### Table of formation energy, net spin moment per atom outside the frozen 4f shells and volume per atom for crystals of space group Im-3m

This table holds calculated values of the formation energy, net spin moment per atom outside the frozen 4f shells and volume per atom for 14 crystals of space group Im-3m. All calculations used PBE and were run in VASP 6.6.1. Volumes calculated with PBE are usually slightly larger than measured ones, which makes the densities slightly too low.

| crystal | formation energy (eV/atom) | net moment per atom, without frozen 4f (μB) | volume per atom (Å³) |
|---|---|---|---|
| Tb4CrGa6Sn6 | -0.41 | 0.11 | 22.21 |
| Pr4Ga12Co | -0.54 | 0.00 | 20.10 |
| Nd4Ga12Fe | -0.53 | 0.11 | 19.85 |
| Nd4Ga12Ni | -0.57 | 0.00 | 19.78 |
| Er4Al6FeSi6 | -0.45 | 0.00 | 17.11 |
| Nd3Al2Ni6 | -0.45 | 0.00 | 16.96 |
| Nd6Al4Ni13 | -0.44 | 0.00 | 16.67 |
| Dy3Ga2Fe6 | -0.20 | 0.98 | 16.41 |
| Nd4Ni6IrSi6 | -0.63 | 0.00 | 16.38 |
| Er4Mn7Si6 | -0.43 | 0.56 | 16.24 |
| Dy3Ga2Ni6 | -0.56 | 0.00 | 15.88 |
| Tm4Fe7Ge6 | -0.41 | 0.38 | 15.88 |
| Tm3Ga2Ni6 | -0.58 | 0.00 | 15.57 |
| Er3Co6Si2 | -0.49 | 0.36 | 14.82 |

As a rule, the net spin moment per atom outside the frozen 4f shells tends to be larger where the formation energy is higher. Compare Nd6Al4Ni13 and Nd4Ga12Fe: Nd6Al4Ni13 has a higher formation energy, -0.44 eV/atom against -0.53 eV/atom, and still its net spin moment per atom outside the frozen 4f shells of 0.00 μB is smaller than the 0.11 μB of Nd4Ga12Fe. Splitting the table helps here: 4 crystals contain iron, with a mean formation energy of -0.40 eV/atom, while the other crystals average -0.51 eV/atom. The highest formation energy belongs to Dy3Ga2Fe6, at -0.20 eV/atom. The lowest belongs to Nd4Ni6IrSi6, at -0.63 eV/atom.